Crystals of space group P-62m that contain phosphorus compared by lattice parameter a, density and formation energy

For 6 crystals of space group P-62m that contain phosphorus, the lattice parameter a, density and formation energy were calculated with r2SCAN, using the unnamed code. The results are collected in the table that follows. Mean atomic masses follow from the chemical formulas and are therefore not computed quantities.

\begin{tabular}{lrrrr}
\hline
crystal & mean atomic mass (u) & a (Å) & density (g/cm³) & formation energy (eV/atom) \\
\hline
BaNaP & 64 & 7.9489 & 3.718 & -0.9809 \\
Ca3Ag3AsP2 & 65 & 7.0858 & 5.254 & -0.8873 \\
CaAgP & 60 & 7.0298 & 4.977 & -0.8771 \\
Nb6As5P & 80 & 5.9136 & 7.686 & -0.8403 \\
Ta6As5P & 124 & 5.8809 & 12.070 & -0.6974 \\
Mo6As5P & 82 & 5.7702 & 8.564 & -0.3445 \\
\hline
\end{tabular}

The lattice parameter a ranges from 5.7702 Å for Mo6As5P to 7.9489 Å for BaNaP. In this set, formation energy and lattice parameter a rank the crystals in strictly opposite sequence.